What follows is a table of ionisation energy and surface energy for 6 films that contain lithium, computed with the unnamed plane-wave code at the r2SCAN+rVV10 level.

| crystal | crystal structure | film | ionisation energy (eV) | surface energy (J/m²) |
|---|---|---|---|---|
| LiNiSO(11-20) | P3m1 | 6.0 Å | 5.2 | 0.584 |
| Li3PS4(100) | I-42m | 5.5 Å | 6.0 | 0.599 |
| LiTaO3(11-20) | R3c | 7.8 Å | 7.3 | 1.736 |
| LiInSe2(010) | Pna2_1 | 12.8 Å | 6.3 | 0.527 |
| LiNbO3(11-20) | R3c | 10.3 Å | 7.3 | 1.396 |
| Na3LiAgBr2Cl3(100) | Imm2 | 7.9 Å | 5.8 | 0.423 |

The surface energies and ionisation energies in the table broadly rise together, so that a crystal with a higher surface energy usually also has a higher ionisation energy. An example that runs the other way is LiNiSO(11-20), whose surface energy of 0.584 J/m² is higher than the 0.527 J/m² of LiInSe2(010), while its ionisation energy, 5.2 eV, is lower than the 6.3 eV found for LiInSe2(010).